## Volume per atom and formation energy of crystals of three elements

Below are 8 crystals of three elements with their volume per atom and formation energy. We computed them with PW91, using VASP 6.6.1.

| crystal | volume per atom (Å³) | formation energy (eV/atom) |
|---|---|---|
| ScAlO3 (R-3c) | 9.678 | −3.2809 |
| ZrMoN2 (R-3m) | 11.130 | −0.9827 |
| TiWC (I-4m2) | 13.046 | −0.4118 |
| WMoN2 (P-3m1) | 10.170 | −0.3546 |
| PbBi2Te4 (I-4m2) | 37.242 | −0.1688 |
| Cu2AuSn3 (P-3m1) | 20.836 | −0.0897 |
| In7Ag4Sn (P-43m) | 25.371 | −0.0305 |
| GaInP2 (P4/mmm) | 20.780 | 0.2028 |

The volume per atom and the formation energy mostly go together: a larger volume per atom usually means a higher formation energy. PbBi2Te4 and GaInP2 break the trend. With 37.242 Å³, the volume per atom of PbBi2Te4 is larger than the 20.780 Å³ of GaInP2. The formation energy of PbBi2Te4 is lower, though: −0.1688 eV/atom against 0.2028 eV/atom.